**Change in volume per atom and distance to the site's neighbours of point defects in crystals that contain sulfur**

I calculated the change in volume per atom and distance to the site's neighbours of 10 point defects in crystals that contain sulfur with r2SCAN in the unnamed code, and the results are in the table below.

| crystal | crystal structure | defect | change in volume (%) | mean distance to neighbours (Å) |
|---|---|---|---|---|
| Ag2HgSiSe2S2 | C2 | O-doped, cell of 32 atoms | -2.3 | 1.59 |
| Zn3Cd2Te2S3 | R3m | Cl-doped, cell of 40 atoms | 0.0 | 2.69 |
| Cu2S | P4_32_12 | 12.5% P | 0.0 | 2.27 |
| SiS2 | I-42d | Ga-doped, cell of 24 atoms | 0.1 | 2.28 |
| ZnS | zinc blende | Pt-doped, cell of 32 atoms | 0.4 | 2.38 |
| CoCu2SnS4 | I-42m | Cr-doped, cell of 32 atoms | 1.0 | 2.37 |
| AlAgS2 | P3m1 | 25% Ge | 1.7 | 2.51 |
| GeS2 | I-42d | Te-doped, cell of 48 atoms | 1.7 | 2.54 |
| HgS | zinc blende | Cl-doped, cell of 32 atoms | 1.9 | 2.90 |
| In2S3 | R-3c | 25% Y | 3.7 | 2.73 |

As a rule, a larger change in volume per atom goes with a larger distance to the site's neighbours in this table, with some exceptions. This does not hold for Cr-doped CoCu2SnS4 and Cl-doped Zn3Cd2Te2S3. Although Cr-doped CoCu2SnS4 has a larger change in volume per atom, 1.0 % against 0.0 %, its distance to the site's neighbours of 2.37 Å is smaller than the 2.69 Å of Cl-doped Zn3Cd2Te2S3. Cl-doped HgS has the largest distance to the site's neighbours in the table, 2.90 Å, and O-doped Ag2HgSiSe2S2 the smallest, 1.59 Å.